The table below gives the electron affinity, ionisation energy and minimum direct gap of 11 films that contain tellurium, calculated with LAK in VASP. The structures used had previously been relaxed with PBEsol.

| crystal | crystal structure | film | electron affinity (eV) | ionisation energy (eV) | minimum direct gap (eV) |
|---|---|---|---|---|---|
| Mg2TeSe(11-20) | – | 9 Å, Se at the surface | 2.9 | 6.43 | 3.50 |
| MgCd4Te2Se3(11-20) | R3m | 6.6 Å | 3.6 | 5.74 | 2.11 |
| Cd2Hg3Te4Se(100) | Imm2 | 6.8 Å | 3.9 | 5.21 | 1.27 |
| CaMgTe2(11-20) | P3m1 | 7.1 Å | 2.6 | 5.49 | 2.92 |
| ZnCdTeSe(11-20) | P3m1 | 4.3 Å | 3.1 | 5.94 | 2.83 |
| Cd5Te2SeS2(11-20) | R3m | 8.7 Å | 3.9 | 5.81 | 1.94 |
| MgTe(10-10) | wurtzite | 4.0 Å | 2.6 | 6.05 | 3.41 |
| PbTe(001) | rock salt | 16.1 Å | 3.4 | 4.55 | 1.14 |
| BeTe(110) | zinc blende | 11.9 Å | 3.2 | 5.39 | 2.73 |
| MgZnCd3Te5(11-20) | R3m | 9.0 Å | 3.3 | 5.58 | 2.23 |
| In2TeS(100) | Pmn2_1 | 8.4 Å | 4.4 | 5.52 | 1.37 |

The values of minimum direct gap span the interval between PbTe(001), with 1.14 eV, and Mg2TeSe(11-20), with 3.50 eV. Where the electron affinity is larger, the minimum direct gap is generally smaller. Cd5Te2SeS2(11-20) is an exception: its electron affinity is larger than that of PbTe(001) (3.9 eV against 3.4 eV), yet its minimum direct gap is larger (1.94 eV against 1.14 eV). The mean minimum direct gap is 2.83 eV for the 5 crystals that contain magnesium and 1.88 eV for the remainder.